The table below lists the density and volume per atom of 9 crystals that contain selenium, calculated with MS2 in GPAW. The mean atomic mass is derived from the formula alone and is included for reference.

```
crystal   structure  density (g/cm³)  mean atomic mass (u)  volume per atom (Å³)
Li4SeS       P4/mmm            2.341                    23                  16.4
NbCu3Se4      P-43m            5.621                    75                  22.1
InCuSeS        Pmm2            5.285                    72                  22.7
InCuSe2       P-4m2            5.745                    84                  24.3
CaSnSe2      P4/mmm            4.974                    79                  26.4
Sn3TeSeS       P3m1            6.097                    99                  27.0
SnPbSe2        R-3m            7.280                   121                  27.6
GeSnSe4         I-4            4.631                    85                  30.3
Pb3Te2Se      P-3m1            8.345                   159                  31.7
```

- Crystals with a larger volume per atom generally have a higher mean atomic mass as well, although the trend is not without exceptions.
- The tendency does not hold for InCuSeS and NbCu3Se4. The volume per atom is 22.7 Å³ for InCuSeS and 22.1 Å³ for NbCu3Se4, while the mean atomic mass is 72 u and 75 u respectively, so the mean atomic mass of InCuSeS is lower.
- The mean volume per atom is 22.0 Å³ among the 3 crystals that contain sulfur and 27.1 Å³ among the rest.
- At 31.7 Å³, the volume per atom of Pb3Te2Se is the largest in the set. At the other end, Li4SeS has a volume per atom of 16.4 Å³.